The table below lists the lattice parameter a, formation energy and minimum direct gap of 9 crystals of space group P3m1 that contain phosphorus, calculated with WC in Quantum ESPRESSO.

\begin{tabular}{lrrr}
\hline
crystal & a (Å) & formation energy (eV/atom) & minimum direct gap (eV) \\
\hline
BaMg2AsP & 4.410 & -0.9651 & 1.66 \\
SrMg2AsP & 4.342 & -0.9853 & 1.83 \\
CaMg2AsP & 4.279 & -0.9730 & 1.93 \\
LaAlP2 & 4.150 & -0.6084 & 0.86 \\
AlInAsP & 4.078 & -0.3372 & 1.10 \\
LuAlP2 & 4.074 & -0.6948 & 1.72 \\
ScAlP2 & 4.009 & -0.7092 & 1.73 \\
GaAlP2 & 3.856 & -0.4911 & 1.49 \\
GaBP2 & 3.496 & -0.1497 & 0.96 \\
\hline
\end{tabular}

If you compare the minimum direct gap and the formation energy column, you will see that a larger minimum direct gap mostly goes with a lower formation energy. One exception is AlInAsP, whose minimum direct gap of 1.10 eV is larger than the 0.86 eV of LaAlP2, whilst its formation energy, −0.3372 eV/atom, is higher than −0.6084 eV/atom.

The series CaMg2AsP 1.93 eV, SrMg2AsP 1.83 eV, BaMg2AsP 1.66 eV replaces one element by the next one down its group, and each replacement lowers the minimum direct gap. If you split the table into the 3 crystals that contain magnesium and the rest, the mean minimum direct gap is 1.81 eV for the first group and 1.31 eV for the second.